Calculations with PBEsol+D3(BJ), carried out in GPAW 26.7.0, gave the ionisation energy, electron affinity and band gap of 17 films with (11-20) faces shown in the table. The geometries used here were taken from earlier relaxations with PBE.

| crystal | crystal structure | film | ionisation energy (eV) | electron affinity (eV) | band gap (eV) |
|---|---|---|---|---|---|
| AlBAs2(11-20) | R3m | 9.3 Å | 4.846 | 4.431 | 0.42 |
| ZnSiN2(11-20) | R3m | 9.2 Å | 5.472 | 4.350 | 1.12 |
| HgGeAsN(11-20) | P3m1 | 7.7 Å | 5.237 | 4.274 | 0.96 |
| AlH3(11-20) | R-3c | 6.7 Å | 6.384 | 4.259 | 2.13 |
| HgZnTe2(11-20) | R3m | 11.3 Å | 5.074 | 4.246 | 0.83 |
| Cd3TeSeS(11-20) | P3m1 | 6.6 Å | 5.629 | 4.184 | 1.44 |
| AlInAs2(11-20) | R3m | 8.4 Å | 5.211 | 4.008 | 1.20 |
| GaP(11-20) | wurtzite | 11.6 Å | 5.401 | 3.891 | 1.51 |
| GaInSbAs(11-20) | R3m | 4.4 Å | 5.046 | 3.850 | 1.20 |
| AlP(11-20) | wurtzite | 3.9 Å | 6.003 | 3.833 | 2.17 |
| Al2SbAs(11-20) | R3m | 4.2 Å | 5.426 | 3.756 | 1.67 |
| SiPbC2(11-20) | R3m | 6.8 Å | 3.906 | 3.718 | 0.19 |
| GaAlN2(11-20) | P3m1 | 9.5 Å | 5.886 | 3.632 | 2.25 |
| In2AsP(11-20) | R3m | 4.3 Å | 5.298 | 3.628 | 1.67 |
| MgZnSeS(11-20) | P3m1 | 6.1 Å | 6.117 | 3.492 | 2.63 |
| Zn2SeS(11-20) | P3m1 | 4.0 Å | 6.077 | 3.083 | 2.99 |
| LiCuCl2(11-20) | P3m1 | 7.8 Å | 4.696 | 2.554 | 2.14 |

On the whole, the band gap and the ionisation energy rose together: crystals whose band gap was larger mostly also had a higher ionisation energy. Compared with ZnSiN2(11-20), LiCuCl2(11-20) had a larger band gap (2.14 eV against 1.12 eV) but a lower ionisation energy (4.696 eV against 5.472 eV), contrary to the trend.

Although the band gap of AlP(11-20) (2.17 eV) was close to that of LiCuCl2(11-20) (2.14 eV), the ionisation energy differed markedly, at 6.003 eV against 4.696 eV. Averaged over the 3 crystals that contain selenium, the ionisation energy was 5.941 eV, whereas the average over the rest was 5.278 eV.